Computed values: density of states near the Fermi level, lattice parameter a and density of crystals with the fluorite structure

In this example, VASP and LAK were used to calculate the density of states near the Fermi level, lattice parameter a and density for 10 crystals with the fluorite structure, and the results are collected in the table below. Only the mean atomic mass is not calculated here. It is simply derived from the formula of each crystal.

\begin{tabular}{lrrrr}
\hline
crystal & DOS within 0.2 eV of the Fermi level (states/eV per atom) & mean atomic mass (u) & a (Å) & density (g/cm³) \\
\hline
PtSn2 & 0.291 & 144.17 & 6.5518 & 10.21 \\
NiW2 & 1.221 & 142.12 & 5.8128 & 14.42 \\
PdSi2 & 0.286 & 54.20 & 5.8159 & 5.49 \\
RuSi2 & 0.696 & 52.41 & 5.6704 & 5.73 \\
SbO2 & 0.479 & 51.25 & 5.2723 & 6.97 \\
CoSi2 & 0.327 & 38.37 & 5.3442 & 5.01 \\
NiSi2 & 0.271 & 38.29 & 5.4195 & 4.79 \\
TiSi2 & 1.104 & 34.68 & 5.9719 & 3.24 \\
CaSi2 & 0.430 & 32.08 & 6.6618 & 2.16 \\
TiH2 & 0.557 & 16.63 & 4.4449 & 3.77 \\
\hline
\end{tabular}

Looking down the column, NiW2 has the highest density of states near the Fermi level in the table (1.221 states/eV per atom), while NiSi2 has the lowest (0.271 states/eV per atom). In this set of crystals, the density does not tell us much about the density of states near the Fermi level. The two show no clear connection.